The table below lists the formation energy, lattice parameter a and maximum atomic spin moment of 16 crystals of space group P4mm that contain platinum. All values were calculated with PBEsol in VASP 6.6.1.

```
crystal      formation energy (eV/atom)  a (Å)  max. spin moment of an atom (μB)
Fe3NiPdPt                        0.0291  3.095                             2.985
FeCoNiPt                         0.0248  3.024                             2.851
CoPtRhRu                         0.0153  2.663                             1.300
Fe5Co6CuPt2                     −0.0164  2.799                             2.684
Co2Ni2Pt3Ru                     −0.0292  2.642                             1.816
Fe7CoNi5Pt                      −0.0315  2.534                             2.619
Ni3PdPt4                        −0.0358  3.803                             0.715
MnFe6PdPt2                      −0.0382  2.706                             2.889
Fe3NiPt                         −0.0415  2.655                             2.772
Co3Cu3Pt2                       −0.0433  3.645                             1.715
FeCo2Ni2Pt3                     −0.0513  2.663                             2.699
Co3Ni3Pt2                       −0.0678  3.599                             1.765
MnFeNi9Pt                       −0.0702  3.535                             3.206
MnFeCo3Pt3                      −0.0836  3.746                             2.960
Fe2Pd3Pt3                       −0.1294  3.842                             3.220
Al3CoCuPt                       −0.5994  2.936                             0.513
```

The maximum atomic spin moment is largest for Fe2Pd3Pt3 (3.220 μB) and smallest for Al3CoCuPt (0.513 μB). Knowing the maximum atomic spin moment of a crystal in this table tells you little about its lattice parameter a. Fe3NiPdPt and MnFeCo3Pt3 have nearly the same maximum atomic spin moment (2.985 μB and 2.960 μB) but clearly different lattice parameters a: 3.095 Å and 3.746 Å.